For 8 crystals of space group I-42m that contain sulfur, the lattice parameter a, minimum direct gap and density given below were calculated with r2SCAN+D3(BJ) using VASP.

| crystal | a (Å) | minimum direct gap (eV) | density (g/cm³) |
|---|---|---|---|
| Cu2WS4 | 5.3952 | 2.0 | 4.984 |
| CsAg2PS4 | 6.7053 | 2.2 | 4.425 |
| RbAg2PS4 | 6.6403 | 2.1 | 4.215 |
| KAg2PS4 | 6.6091 | 1.9 | 3.913 |
| ZnGa2S4 | 5.1601 | 2.6 | 3.885 |
| LiAg2PS4 | 5.5441 | 2.2 | 3.830 |
| NaAg2PS4 | 6.1082 | 2.6 | 3.787 |
| Si3GeS8 | 4.7845 | 1.8 | 2.716 |

No consistent connection between lattice parameter a and minimum direct gap appears in the table. Down the group the minimum direct gap neither rises nor falls steadily: LiAg2PS4 2.2 eV, NaAg2PS4 2.6 eV, KAg2PS4 1.9 eV, RbAg2PS4 2.1 eV, CsAg2PS4 2.2 eV.